## Point defects in crystals that contain antimony: change in volume per atom and substitution energy

Each row gives change in volume per atom and substitution energy for one of 12 point defects in crystals that contain antimony. The values come from PBE calculations in VASP.

| crystal | crystal structure | defect | change in volume (%) | substitution energy (eV) |
|---|---|---|---|---|
| InSb | Cmcm | Sn-doped, cell of 24 atoms | -0.4 | 0.11 |
| Sn2SbCl | R-3m | Br-doped, cell of 28 atoms | 0.9 | 0.18 |
| AlGa2Sb3 | P3m1 | Mg-doped, cell of 36 atoms | 0.7 | 0.22 |
| Sb | R-3m | Ga-doped, cell of 32 atoms | -1.5 | 0.32 |
| Ga3Sb2As | P3m1 | Zn-doped, cell of 24 atoms | -0.6 | 0.35 |
| ScNiSb | half-Heusler | Co-doped, cell of 24 atoms | 0.0 | 0.63 |
| PtSb2 | Pa-3 | In-doped, cell of 24 atoms | 0.4 | 0.65 |
| LaSbTe | Cmme | Pb-doped, +0.8% biaxial strain in the (110) plane, cell of 24 atoms | 0.5 | 0.71 |
| Ga2SbAs | Pmm2 | Bi-doped, cell of 24 atoms | 2.8 | 0.76 |
| AlGa3Sb4 | Pm | Ge-doped, cell of 32 atoms | 0.5 | 0.88 |
| Al6Sb2As3P | Cm | Ge-doped, cell of 24 atoms | 0.0 | 1.38 |
| Hf5Sb4 | P6_3/mcm | W-doped, cell of 36 atoms | -0.6 | 2.40 |

In this table the change in volume per atom and the substitution energy show no clear relation. Bi-doped Ga2SbAs has the largest change in volume per atom in the table, at 2.8 %. Ga-doped Sb has the smallest, at -1.5 %. The mean change in volume per atom is 0.8 % for crystals that contain gallium, of which there are 4. For the rest it is -0.1 %. Defect energies are given for neutral defects. Atoms are exchanged with the pure elements.